The table below covers 11 crystals of three elements. The minimum optical phonon frequency, bulk modulus and elastic constant C11 in it were calculated with PET-MAD-S 1.6, using UPET 0.3.1.

```
crystal          structure  min. optical phonon at Γ (cm⁻¹)  bulk modulus (GPa)  C11 (GPa)
Zn3Te2S             I4/mmm                          -131.84               42.54       99.3
SnPb4Te5            I4/mmm                           -44.82               38.63       65.4
KCaI3               P4/mbm                           -38.16               17.19       23.8
SrLaBi              I4/mmm                            35.08               34.25       52.9
Zn4TeS3               P3m1                            44.31               65.81      107.7
Cd2SeS                R-3m                            56.92               72.79      115.4
CaGa2Sb2              R-3m                            59.28               46.19       90.7
KPtF3     cubic perovskite                            65.89               86.15      130.3
Zr3Ge3N8              R-3m                           117.47              211.38      323.6
TiNbN2               P-3m1                           139.65              243.53      524.4
B2PN                 P-4m2                           432.34              228.37      444.4
```

The minimum optical phonon frequency spans from -131.84 cm⁻¹ for Zn3Te2S up to 432.34 cm⁻¹ for B2PN. So bulk modulus and minimum optical phonon frequency tend to rise together, and a higher bulk modulus generally means a higher minimum optical phonon frequency. Not every crystal fits, though. Zn3Te2S has a bulk modulus of 42.54 GPa against 17.19 GPa for KCaI3, but its minimum optical phonon frequency, at -131.84 cm⁻¹, is lower than the -38.16 cm⁻¹ of KCaI3.

A quick word on the signs in this table. Negative phonon frequencies here represent imaginary frequencies, which tell us that the structure is not stable in the form we gave it.